This table contains isotopically pure lattice thermal conductivity at 300 K, Grüneisen parameter, heat capacity at 300 K and Debye temperature of 8 crystals of space group P-43m. The values come from PET-OMAD-S calculations run in UPET 0.3.1.

| crystal | lattice thermal conductivity at 300 K, single isotopes (W/(m K)) | Grüneisen parameter at 300 K | isobaric heat capacity at 300 K (J/(K·mol of atoms)) | elastic Debye temperature (K) |
|---|---|---|---|---|
| Si4GeC3 | 82.7 | 0.418 | 16.9 | 760.9 |
| Al3InP4 | 26.2 | 0.476 | 21.3 | 416.9 |
| Cd4TeS3 | 5.9 | 0.507 | 23.6 | 195.4 |
| GaIn3P4 | 42.4 | 0.554 | 22.5 | 302.9 |
| ZnCd3S4 | 12.3 | 0.555 | 23.1 | 247.9 |
| GaIn3As4 | 13.1 | 0.579 | 23.8 | 245.1 |
| Zn3HgTe4 | 2.7 | 0.811 | 24.3 | 189.9 |
| Be4TeS3 | 53.4 | 0.843 | 19.2 | 517.2 |

The Debye temperature ranges from 189.9 K for Zn3HgTe4 to 760.9 K for Si4GeC3. Debye temperature and heat capacity at 300 K tend to move in opposite directions here. Crystals with a higher Debye temperature mostly show a lower heat capacity at 300 K. GaIn3As4 and Cd4TeS3 do not follow this tendency. GaIn3As4 has the higher Debye temperature (245.1 K against 195.4 K), but its heat capacity at 300 K is higher (23.8 J/(K·mol of atoms) against 23.6 J/(K·mol of atoms)).